**Results for crystals that contain mercury, formation energy and volume per atom**

Below are the formation energy and volume per atom for 11 crystals that contain mercury, calculated with optB88-vdW as implemented in SIESTA. Unlike the other columns, the mean atomic mass is simply worked out from the formula.

```
crystal,formation energy (eV/atom),mean atomic mass (u),volume per atom (Å³)
Mn2CdHgS4 (P3m1),-0.6231,68.89,24.2
RbHgBr3 (cubic perovskite),-1.4164,105.15,34.8
CdHgSeS (R3m),-0.5157,106.01,28.3
Cs2InHgBr6 (P4/mmm),-1.6948,106.07,35.1
CsHgBr3 (cubic perovskite),-1.5046,114.64,35.3
TlHgBr3 (cubic perovskite),-0.9457,128.94,34.3
Hg6Se5S (R3),-0.3040,135.87,30.0
ZnHg6Te6Se (R3m),-0.2079,150.96,34.7
HgTe (NiAs type),-0.0861,164.09,29.3
HgTe (wurtzite),-0.1703,164.09,36.6
AuHg3 (Pm-3n),-0.0243,199.69,21.3
```

There is a general tendency for the formation energy to be higher where the mean atomic mass is higher, with some exceptions. The trend breaks for Cs2InHgBr6 relative to Mn2CdHgS4, where a higher mean atomic mass (106.07 u rather than 68.89 u) comes with a formation energy that is lower, namely -1.6948 eV/atom rather than -0.6231 eV/atom. Likewise, the mean atomic mass of CsHgBr3 is higher than that of CdHgSeS (114.64 u compared with 106.01 u), although its formation energy (-1.5046 eV/atom) is lower than the -0.5157 eV/atom found for CdHgSeS. AuHg3 has the highest formation energy in the table at -0.0243 eV/atom, while Cs2InHgBr6 has the lowest at -1.6948 eV/atom.